Below are 8 point defects in crystals that contain molybdenum. For each one the maximum atomic spin moment and density of states near the Fermi level were calculated with r2SCAN, using the unnamed plane-wave code. The atomic positions and cells had already been relaxed with PBEsol.

| crystal | crystal structure | defect | max. spin moment of an atom (μB) | DOS within 0.4 eV of the Fermi level (states/eV per atom) |
|---|---|---|---|---|
| Sr2TiMoO6 | I4/m | Fe-doped, cell of 40 atoms | 3.625 | 0.262 |
| TaW5Mo2 | Pm | Fe-doped, cell of 32 atoms | 2.724 | 0.442 |
| TaNbCo8Mo2 | P3m1 | Cr-doped, cell of 36 atoms | 2.662 | 1.154 |
| TiAl4Mo | C2/m | Cr-doped, cell of 24 atoms | 2.624 | 0.467 |
| MgMnMo2N4 | P-3m1 | Cu-doped, cell of 32 atoms | 2.495 | 0.277 |
| CrW2MoN4 | Cm | C-doped, cell of 24 atoms | 1.967 | 0.451 |
| WMoSi4 | C2/m | 25% Fe | 1.861 | 0.104 |
| TaCo6Mo | P-6m2 | Ni-doped, cell of 24 atoms | 0.778 | 0.629 |

Sort the crystals by maximum atomic spin moment. The density of states near the Fermi level then rises and falls without a clear trend.